Ionisation energy, band gap and electron affinity in sheets that contain chlorine

For 6 sheets that contain chlorine I computed the ionisation energy, band gap and electron affinity using rev-vdW-DF2 as implemented in CP2K. The values are collected below.

```
crystal            form  ionisation energy (eV)  band gap (eV)  electron affinity (eV)
ZnCdCl4    single layer                    8.06            4.0                    4.09
ZnCl2          3 layers                    7.98            4.1                    3.84
HfTiN2Cl2  single layer                    6.61            1.2                    5.43
Mg3Br4Cl2  single layer                    8.17            4.9                    3.24
NbS2Cl2        2 layers                    5.75            1.5                    4.29
MgCl2      single layer                    8.83            5.9                    2.96
```

There is no exception here: the band gap and the electron affinity put the crystals in opposite orders. The band gap ranges from 1.2 eV for HfTiN2Cl2 to 5.9 eV for MgCl2.